Change in volume per atom and distance to the site's neighbours of point defects in crystals that contain germanium

For 7 point defects in crystals that contain germanium, the table gives the change in volume per atom and distance to the site's neighbours as PBEsol calculations in GPAW yield them.

```
crystal,crystal structure,defect,change in volume (%),mean distance to neighbours (Å)
Ti2SiGe,Cmmm,12.5% Nb,1.119,2.809
Ge3Sn,P6_3mc,16.7% Ga,0.052,2.540
NaGe5,P-42_1m,10% In,4.384,2.920
SiGe2Pb,P-4m2,"B-doped, cell of 32 atoms",-2.670,2.149
Ge3C,P3m1,"Ga-doped, cell of 36 atoms",-0.550,2.374
SiGe2,F222,"25% As, −1% biaxial strain in the (110) plane",2.004,2.419
SiGe,Pmna,"12.5% P, −3% biaxial strain in the (001) plane",-0.428,2.368
```

Of all entries, NaGe5 with 10% In shows the largest change in volume per atom (4.384 %), while B-doped SiGe2Pb shows the smallest (-2.670 %). The table shows a tendency for the distance to the site's neighbours to increase along with the change in volume per atom. Compare SiGe2 with 25% As with Ti2SiGe with 12.5% Nb: the change in volume per atom of SiGe2 with 25% As, 2.004 %, exceeds that of Ti2SiGe with 12.5% Nb, 1.119 %, yet the distance to the site's neighbours of SiGe2 with 25% As, 2.419 Å, is smaller than the 2.809 Å of Ti2SiGe with 12.5% Nb.